With r2SCAN in VASP, the electron affinity and minimum direct gap were calculated for 15 films that contain boron. The results are listed in the table.

```
crystal           crystal structure    film  electron affinity (eV)  minimum direct gap (eV)
SrB6(311)                     Pm-3m   5.0 Å                   3.239                    0.325
AlInBSb3(010)                    Cm   8.3 Å                   4.334                    0.505
B2Te5(100)                     I4/m  11.5 Å                   4.488                    0.870
B5SbAs4(11-20)                  R3m   6.9 Å                   4.679                    0.971
B3AsP2(11-20)                  P3m1   9.8 Å                   4.908                    1.075
Zn2AgBO4(100)                 I-42m   7.1 Å                   5.576                    1.124
GaBP2(11-20)                    R3m   7.1 Å                   4.559                    1.307
ScBN2(11-20)                   P3m1   6.1 Å                   1.307                    1.510
GaB2As3(100)                   Imm2   3.6 Å                   3.846                    1.835
BAs(110)                zinc blende   6.8 Å                   4.752                    1.869
AlBPN(11-20)                   P3m1  11.1 Å                   3.247                    1.884
BP(10-10)                  wurtzite   8.3 Å                   4.394                    1.988
BSbO4(110)                 I4_1/amd   6.7 Å                   6.434                    2.023
B4PN3(010)                       Cm   6.8 Å                   4.253                    2.167
Al2GaB3N6(10-10)               P31m   8.6 Å                   2.201                    3.118
```

Of all entries, the minimum direct gap of Al2GaB3N6(10-10) is largest (3.118 eV). That of SrB6(311) is smallest (0.325 eV). For these crystals, the electron affinity cannot be told from the minimum direct gap. No clear relation is found. Of these crystals, 4 contain nitrogen. Their mean minimum direct gap is 2.170 eV. For the others, it is 1.263 eV.